## Density of states near the Fermi level, surface energy and work function across a set of films with (0001) faces

The table lists 9 films with (0001) faces together with their density of states near the Fermi level, surface energy and work function, as calculated with LDA in VASP 6.6.1.

```
crystal	crystal structure	film	DOS within 0.2 eV of the Fermi level (states/eV per atom)	surface energy (J/m²)	work function (eV)
Ni(0001)	hcp	11.9 Å	2.0	2.41	5.509
Mn3Ga(0001)	P6_3/mmc	6.1 Å	1.4	2.18	5.135
Fe3Ge(0001)	P6_3/mmc	8.1 Å	1.2	2.05	5.121
Hf(0001)	P6/mmm	7.1 Å	1.0	1.99	3.479
Mo2P2O(0001)	R-3m	18.6 Å	0.8	1.06	5.011
AlCoW(0001)	P3_112	10.7 Å	0.6	2.08	4.772
Ge(0001)	hcp	12.5 Å	0.5	0.66	4.424
Pb(0001)	hcp	11.7 Å	0.5	0.39	3.997
Mg3Sn(0001)	P6_3/mmc	10.3 Å	0.4	0.56	3.808
```

On the whole, the work function follows the surface energy upward, although some crystals may not fit the trend. Compare Hf(0001) with Ge(0001). The surface energy is higher for Hf(0001) (1.99 J/m² against 0.66 J/m²), but the work function of Hf(0001) is smaller (3.479 eV against 4.424 eV). None of the other crystals reaches the work function of Ni(0001), which is 5.509 eV, and none goes below that of Hf(0001), which is 3.479 eV.